# Table of distance to the site's neighbours and change in volume per atom for point defects in crystals that contain silicon

This table holds calculated distance to the site's neighbours and change in volume per atom for 13 point defects in crystals that contain silicon. The method is PET-OMat-S, and the program is UPET 0.3.1.

```
crystal      crystal structure                      defect  mean distance to neighbours (Å)  change in volume (%)
TiNbSi4                   F222   W-doped, cell of 36 atoms                             2.69                  -0.8
SiGe2                     Cmcm   P-doped, cell of 24 atoms                             2.43                  -0.1
TaSiC2                    P3m1  Nb-doped, cell of 36 atoms                             2.11                   0.0
Ge2SiN4                 P2_1/m  Al-doped, cell of 28 atoms                             1.86                   0.2
Si2Sn                       Pm  Sb-doped, cell of 24 atoms                             2.71                   0.2
Si2GeSn                   P3m1  Ga-doped, cell of 36 atoms                             2.55                   0.4
SiGe6C                    P3m1  Ga-doped, cell of 32 atoms                             2.41                   0.6
HfTi3Si8                  C222  Ga-doped, cell of 24 atoms                             2.73                   0.9
SiC                     P6_3mc  Mg-doped, cell of 48 atoms                             2.11                   1.4
Si                    P6_3/mmc                    6.25% Ga                             2.40                   1.6
SiGe6Sn5                  P3m1                      20% Sb                             2.79                   1.8
Ni7PdSi4Ge4                 Pm                      25% In                             2.67                   3.0
Si2N2O                  Cmc2_1                    8.33% Bi                             2.22                   4.6
```

Knowing the change in volume per atom of a crystal in this table tells us little about its distance to the site's neighbours. The change in volume per atom ranges from -0.8 % for W-doped TiNbSi4 up to 4.6 % for Si2N2O with 8.33% Bi.